### Crystals of space group P-4m2 compared by density, mean nearest-neighbour distance and density of states near the Fermi level

We calculated the density, mean nearest-neighbour distance and density of states near the Fermi level of 8 crystals of space group P-4m2 with LDA. The calculations used GPAW. The table gives the results.

```
crystal,density (g/cm³),mean nearest-neighbour distance (Å),DOS within 0.2 eV of the Fermi level (states/eV per atom)
WSiGe2,6.89,2.403,1.0
RbScCuN2,4.22,2.231,0.7
Ti2MnAl2FePt2,10.30,2.570,0.4
NiCu3As2,8.51,2.406,0.4
Cu3PtAs2,10.43,2.434,0.4
Cu2NF,6.07,1.908,0.3
Si5C3,3.06,1.941,0.2
Ge3Pb,6.75,2.531,0.1
```

The density ranges from 3.06 g/cm³ for Si5C3 to 10.43 g/cm³ for Cu3PtAs2. In most cases, a larger mean nearest-neighbour distance goes with a higher density. Ge3Pb and NiCu3As2 go against this trend. The mean nearest-neighbour distance of Ge3Pb is larger (2.531 Å against 2.406 Å). Yet its density is lower: 6.75 g/cm³ against 8.51 g/cm³.

Densities from LDA are usually slightly too high, because its volumes are slightly too small.